## The maximum atomic spin moment and density of states near the Fermi level of crystals that contain cobalt from calculation

For 10 crystals that contain cobalt, the table gives the maximum atomic spin moment and density of states near the Fermi level as calculated with PBEsol+SOC in VASP 6.6.1. The calculations use structures previously relaxed with PBEsol.

```json
[
  {"crystal": "CoNi", "structure": "CsCl type", "max. spin moment of an atom (μB)": 1.664, "DOS within 0.2 eV of the Fermi level (states/eV per atom)": 1.8},
  {"crystal": "CoPt3", "structure": "Cu3Au type", "max. spin moment of an atom (μB)": 1.845, "DOS within 0.2 eV of the Fermi level (states/eV per atom)": 1.4},
  {"crystal": "YCo2", "structure": "cubic Laves", "max. spin moment of an atom (μB)": 0.978, "DOS within 0.2 eV of the Fermi level (states/eV per atom)": 1.3},
  {"crystal": "CoAg", "structure": "P4/mmm", "max. spin moment of an atom (μB)": 1.746, "DOS within 0.2 eV of the Fermi level (states/eV per atom)": 1.3},
  {"crystal": "CoNi2", "structure": "P-3m1", "max. spin moment of an atom (μB)": 1.674, "DOS within 0.2 eV of the Fermi level (states/eV per atom)": 1.2},
  {"crystal": "Co7Pt", "structure": "Fm-3m", "max. spin moment of an atom (μB)": 1.764, "DOS within 0.2 eV of the Fermi level (states/eV per atom)": 1.2},
  {"crystal": "FeCo3", "structure": "Cu3Au type", "max. spin moment of an atom (μB)": 2.499, "DOS within 0.2 eV of the Fermi level (states/eV per atom)": 1.1},
  {"crystal": "Co4Ni", "structure": "C2/m", "max. spin moment of an atom (μB)": 1.605, "DOS within 0.2 eV of the Fermi level (states/eV per atom)": 1.1},
  {"crystal": "FeCo2Pd", "structure": "P4/mmm", "max. spin moment of an atom (μB)": 2.761, "DOS within 0.2 eV of the Fermi level (states/eV per atom)": 0.9},
  {"crystal": "Sc2InCo", "structure": "P4/mmm", "max. spin moment of an atom (μB)": 0.781, "DOS within 0.2 eV of the Fermi level (states/eV per atom)": 0.5}
]
```

The maximum atomic spin moment is largest for FeCo2Pd (2.761 μB) and smallest for Sc2InCo (0.781 μB). No clear relation between density of states near the Fermi level and maximum atomic spin moment appears in these data.